Listed here are 15 crystals of space group P3m1 with their effective hole mass and minimum direct gap. The values were calculated with PBE, using GPAW. Before these calculations, the structures were relaxed with PBEsol. The mean atomic mass is not a calculated result but follows directly from the formula.

```
crystal,mean atomic mass (u),hole mass (mₑ),minimum direct gap (eV)
Mg4SiGeO8,23.28,3.502,4.0
SnC,65.36,0.208,0.9
Zn2SnS3,57.61,0.531,0.9
Cd4Te3Se,113.93,0.161,0.4
MgZnPbS3,65.51,0.399,1.6
ZrSi3C4,27.94,0.223,0.5
MgBeCdS3,40.32,0.535,2.1
Si11Ge,31.80,0.244,0.9
Zn3Cd3Se5S,80.02,0.282,0.7
TiSi2C3,23.34,0.905,1.2
Pb4TeSe2S,143.30,0.627,1.0
CaMg2BiP,65.73,0.218,0.7
AlGaBP3,33.41,0.280,1.1
Zn2AsI,83.15,0.151,0.3
ZnPb3Se4,125.36,0.505,1.3
```

Of the crystals listed, Mg4SiGeO8 has the largest effective hole mass, at 3.502 mₑ, and Zn2AsI the smallest, at 0.151 mₑ. A larger effective hole mass generally goes with a larger minimum direct gap in this table, with some exceptions.

Compared with MgZnPbS3, Pb4TeSe2S has the larger effective hole mass (0.627 mₑ against 0.399 mₑ) and yet the smaller minimum direct gap (1.0 eV against 1.6 eV). Averaged over the 4 crystals that contain silicon, the effective hole mass is 1.218 mₑ. The remaining crystals average 0.354 mₑ.